# Computed band gap, density of states near the Fermi level, mean nearest-neighbour distance and work function for films with (100) faces that contain oxygen

Runs in Quantum ESPRESSO with PBE gave the band gap, density of states near the Fermi level, mean nearest-neighbour distance and work function of the 7 films with (100) faces that contain oxygen listed in the table.

\begin{tabular}{lrrrrrr}
\hline
crystal & crystal structure & film & band gap (eV) & DOS within 0.2 eV of the Fermi level (states/eV per atom) & mean nearest-neighbour distance (Å) & work function (eV) \\
\hline
VO2(100) & P4\_2/mnm & 11.5 Å & 0.00 & 0.46 & 1.856 & 5.8 \\
MnO2(100) & rutile & 11.1 Å & 0.00 & 0.24 & 1.864 & 6.9 \\
Si2SeO3(100) & – & 8 Å, Se at the surface & 0.00 & 0.08 & 1.880 & 3.6 \\
TiNbO4(100) & Cmmm & 10.0 Å & 0.00 & 0.45 & 1.932 & 4.7 \\
Ti4O5(100) & I4/m & 13.3 Å & 0.00 & 0.45 & 2.013 & 2.6 \\
Sr2TiNbO6(100) & I4/m & 8.5 Å & 0.00 & 0.34 & 2.051 & 3.0 \\
La2BiO2(100) & I4/mmm & 4.1 Å & 0.00 & 0.43 & 2.516 & 3.5 \\
\hline
\end{tabular}

The largest mean nearest-neighbour distance in the table was found for La2BiO2(100), at 2.516 Å. The smallest mean nearest-neighbour distance was that of VO2(100), at 1.856 Å. The table showed a tendency for the work function to be smaller in crystals whose mean nearest-neighbour distance was larger. One case ran the other way: La2BiO2(100), with the larger mean nearest-neighbour distance (2.516 Å against 2.013 Å for Ti4O5(100)), had a work function of 3.5 eV, larger than the 2.6 eV of Ti4O5(100). The work function of MnO2(100) (6.9 eV) differed clearly from that of Si2SeO3(100) (3.6 eV), even though their mean nearest-neighbour distance was nearly equal (1.864 Å and 1.880 Å).